# Calculated bulk moduli of crystals of two elements

For 19 crystals of two elements, the bulk moduli come from calculations with PBEsol+D3(BJ) in the unnamed plane-wave code. The table collects them. The formula alone gives the mean atomic mass. No calculation was needed for it.

| crystal | mean atomic mass (u) | bulk modulus (GPa) |
|---|---|---|
| K2Te (antifluorite) | 68.6 | 17 |
| K2S (antifluorite) | 36.8 | 23 |
| ZnTe (zinc blende) | 96.5 | 56 |
| AlSb (zinc blende) | 74.4 | 58 |
| Ti5Te4 (I4/m) | 83.3 | 92 |
| HgF2 (fluorite) | 79.5 | 106 |
| Al2Cu (I4/mcm) | 39.2 | 120 |
| CaC6 (R-3m) | 16.0 | 123 |
| LaN (rock salt) | 76.5 | 135 |
| NiSb (NiAs type) | 90.2 | 141 |
| TiAs (P6_3/mmc) | 61.4 | 142 |
| MgB2 (AlB2 type) | 15.3 | 154 |
| CuZn (CsCl type) | 64.5 | 156 |
| AuZn (CsCl type) | 131.2 | 162 |
| NiAs (NiAs type) | 66.8 | 167 |
| CoSb (NiAs type) | 90.3 | 167 |
| TbN (rock salt) | 86.5 | 174 |
| CoGa (CsCl type) | 64.3 | 217 |
| RuAl (CsCl type) | 64.0 | 234 |

The bulk modulus ranges from 17 GPa for K2Te to 234 GPa for RuAl. The bulk modulus does not follow the mean atomic mass in any clear way here. The mean bulk modulus is 55 GPa for the 3 crystals that contain tellurium, and 142 GPa for the others.